The table below collects the densities of states near the Fermi level for 12 crystals of three elements, computed with PBEsol in GPAW 26.7.0. Just so it's clear where the structures come from, they had been relaxed with rev-vdW-DF2 beforehand, not with the method used for these values. Keep in mind that the mean atomic mass is not an output of the calculations, because the formula fixes it.

```
crystal  structure  DOS within 0.2 eV of the Fermi level (states/eV per atom)  mean atomic mass (u)
CdSiS2       P-6m2                                                      0.211                    51
CuSn3O4       P4mm                                                      0.221                    60
NbWTe4       P-6m2                                                      0.581                   131
CuGeO2      P4/nmm                                                      0.278                    42
ZrPdTe4       P2/m                                                      0.563                   118
CdSiO2       P-6m2                                                      0.055                    43
CoSBr         Pmmn                                                      0.288                    57
CdSiSe2      P-6m2                                                      0.267                    75
PtWSe4        P2/m                                                      0.528                   116
CdCu3S4       P4mm                                                      0.341                    54
PtTeSe       P-6m2                                                      0.535                   134
NiPb2N2     I4/mmm                                                      0.713                   100
```

Of all the crystals here, NiPb2N2 gives the highest density of states near the Fermi level, 0.713 states/eV per atom, and CdSiO2 the lowest density of states near the Fermi level, 0.055 states/eV per atom. As a rough rule in this table, a higher mean atomic mass goes along with a higher density of states near the Fermi level, with some exceptions. Not every pair fits. With 75 u, CdSiSe2 has a higher mean atomic mass than CdCu3S4 (54 u), and still its density of states near the Fermi level of 0.267 states/eV per atom is lower than that of CdCu3S4, 0.341 states/eV per atom. For CdSiO2 0.055 states/eV per atom, CdSiS2 0.211 states/eV per atom, CdSiSe2 0.267 states/eV per atom, where one element steps down a group, the density of states near the Fermi level increases from each crystal to the next. On average, the 3 crystals that contain silicon come to a density of states near the Fermi level of 0.178 states/eV per atom, while the remaining crystals average 0.450 states/eV per atom.